**Crystals that contain oxygen compared by minimum optical phonon frequency, mean nearest-neighbour distance and maximum zone-centre phonon frequency without LO shift**

Each row of the table belongs to one of 9 crystals that contain oxygen and shows its minimum optical phonon frequency, mean nearest-neighbour distance and maximum zone-centre phonon frequency without LO shift, as UPET calculates them with PET-OMat-S.

| crystal | min. optical phonon at Γ (cm⁻¹) | mean nearest-neighbour distance (Å) | max. phonon at Γ, no LO shift (cm⁻¹) |
|---|---|---|---|
| Ru2O3 (R-3c) | 182.6 | 2.050 | 545.2 |
| HfZnO3 (R-3) | 99.2 | 2.047 | 641.2 |
| MnIn2FeO6 (R3) | -449.4 | 2.043 | 552.1 |
| Mg2TiMnO6 (P4/mmm) | -236.1 | 2.015 | 779.4 |
| Hf2NbVO8 (I-4) | -69.3 | 1.998 | 760.5 |
| CoNi2TeO6 (R3) | 148.9 | 1.990 | 644.6 |
| ZrMn2WO8 (Amm2) | -167.9 | 1.860 | 891.3 |
| LiSiBO4 (I-4) | 254.8 | 1.585 | 971.0 |
| MnCoC2O6 (R-3) | 169.0 | 1.475 | 1376.3 |

The mean nearest-neighbour distance ranges from 1.475 Å for MnCoC2O6 to 2.050 Å for Ru2O3. Crystals with a larger mean nearest-neighbour distance mostly have a lower maximum zone-centre phonon frequency without LO shift. Compare Mg2TiMnO6 with CoNi2TeO6: the mean nearest-neighbour distance is 2.015 Å for Mg2TiMnO6 and 1.990 Å for CoNi2TeO6, while the maximum zone-centre phonon frequency without LO shift is 779.4 cm⁻¹ and 644.6 cm⁻¹. So the crystal with the larger mean nearest-neighbour distance here has the higher maximum zone-centre phonon frequency without LO shift. We write imaginary phonon frequencies as negative values in the table. When one appears, the structure is not stable in the form shown.